**Calculated minimum direct gap and ionisation energy of films that contain gallium**

For 16 films that contain gallium, the minimum direct gap and ionisation energy given below were calculated at the RPBE level using GPAW 26.7.0. The crystal structures had been relaxed beforehand with PBEsol.

```
crystal           crystal structure                     film  minimum direct gap (eV)  ionisation energy (eV)
Sc2GaN3(10-10)                P-3m1                   10.8 Å                      1.3                     4.1
GaInAsN(11-20)                 P3m1                    7.2 Å                      0.5                     4.5
AlGa2Sb2P(11-20)               P3m1                    6.3 Å                      0.3                     4.9
GaIn2As2P(010)                   Cm                    8.3 Å                      1.2                     5.0
AlGa3As2P2(010)                  Cm                    5.9 Å                      0.5                     5.1
GaIn2P3(100)                  I-4m2                    8.1 Å                      1.4                     5.1
GaInN2(010)                      Cm                    5.0 Å                      0.7                     5.2
AlGa2AsP2(11-20)               P3m1                    7.8 Å                      1.5                     5.2
GaP(110)                zinc blende                    7.7 Å                      2.0                     5.2
GaInTe5(100)                    I-4                   15.9 Å                      1.0                     5.3
GaAlN2(11-20)                  P3m1                    4.7 Å                      1.7                     5.3
GaN(10-10)                 wurtzite                   11.0 Å                      1.8                     5.5
ScGaIn2N4(11-20)                  –   7 Å, Ga at the surface                      1.5                     5.6
GaAlP2(11-20)                   R3m                    3.9 Å                      2.2                     5.8
Ga3InO6(100)                      –  12 Å, In at the surface                      2.2                     6.7
Ga2O3(100)                        –  12 Å, Ga at the surface                      2.3                     7.0
```

In general, the minimum direct gap is larger where the ionisation energy is higher, although the trend is not strict. The tendency does not hold for AlGa3As2P2(010) compared with Sc2GaN3(10-10). Although the ionisation energy of AlGa3As2P2(010) is higher, 5.1 eV as opposed to 4.1 eV, its minimum direct gap of 0.5 eV is smaller than the 1.3 eV of Sc2GaN3(10-10). In terms of ionisation energy, Ga2O3(100) (7.0 eV) and Sc2GaN3(10-10) (4.1 eV) mark the two ends of the range. GaP(110) and GaInTe5(100) have nearly the same ionisation energy (5.2 eV and 5.3 eV) but clearly different values of minimum direct gap (2.0 eV and 1.0 eV).